### Table of surface energy and mean nearest-neighbour distance for films with (10-10) faces that contain tellurium

This report covers 11 films with (10-10) faces that contain tellurium. For each of them I calculated the surface energy and mean nearest-neighbour distance with PET-MAD-S 1.6 in UPET 0.3.1, and the table gives the values.

```json
[
  {"crystal": "Cd3Hg3TeSe2S3(10-10)", "crystal structure": "P31m", "film": "12.8 Å", "surface energy (J/m²)": 0.24, "mean nearest-neighbour distance (Å)": 2.556},
  {"crystal": "ZnTe(10-10)", "crystal structure": "wurtzite", "film": "3.8 Å", "surface energy (J/m²)": 0.27, "mean nearest-neighbour distance (Å)": 2.576},
  {"crystal": "IrTe2(10-10)", "crystal structure": "CdI2 type", "film": "13.6 Å", "surface energy (J/m²)": 0.68, "mean nearest-neighbour distance (Å)": 2.624},
  {"crystal": "Cd3TeSe2(10-10)", "crystal structure": "P6_3mc", "film": "7.6 Å", "surface energy (J/m²)": 0.27, "mean nearest-neighbour distance (Å)": 2.633},
  {"crystal": "PdTe2(10-10)", "crystal structure": "CdI2 type", "film": "17.7 Å", "surface energy (J/m²)": 0.35, "mean nearest-neighbour distance (Å)": 2.686},
  {"crystal": "MgTe(10-10)", "crystal structure": "wurtzite", "film": "4.0 Å", "surface energy (J/m²)": 0.28, "mean nearest-neighbour distance (Å)": 2.721},
  {"crystal": "PdTe(10-10)", "crystal structure": "NiAs type", "film": "3.6 Å", "surface energy (J/m²)": 0.35, "mean nearest-neighbour distance (Å)": 2.721},
  {"crystal": "CdTe(10-10)", "crystal structure": "wurtzite", "film": "4.0 Å", "surface energy (J/m²)": 0.22, "mean nearest-neighbour distance (Å)": 2.764},
  {"crystal": "HgTe(10-10)", "crystal structure": "wurtzite", "film": "12.0 Å", "surface energy (J/m²)": 0.16, "mean nearest-neighbour distance (Å)": 2.795},
  {"crystal": "ScInTe2(10-10)", "crystal structure": "R-3m", "film": "10.8 Å", "surface energy (J/m²)": 0.65, "mean nearest-neighbour distance (Å)": 2.887},
  {"crystal": "Pb3Te2S(10-10)", "crystal structure": "P-3m1", "film": "3.9 Å", "surface energy (J/m²)": 0.46, "mean nearest-neighbour distance (Å)": 2.915}
]
```

IrTe2(10-10) comes out with the highest surface energy in the table, 0.68 J/m², while the lowest surface energy, 0.16 J/m², belongs to HgTe(10-10). Knowing the surface energy of a crystal here tells me little about its mean nearest-neighbour distance. I split the table: the mean surface energy is 0.24 J/m² for the 3 crystals that contain cadmium and 0.40 J/m² for the remaining ones.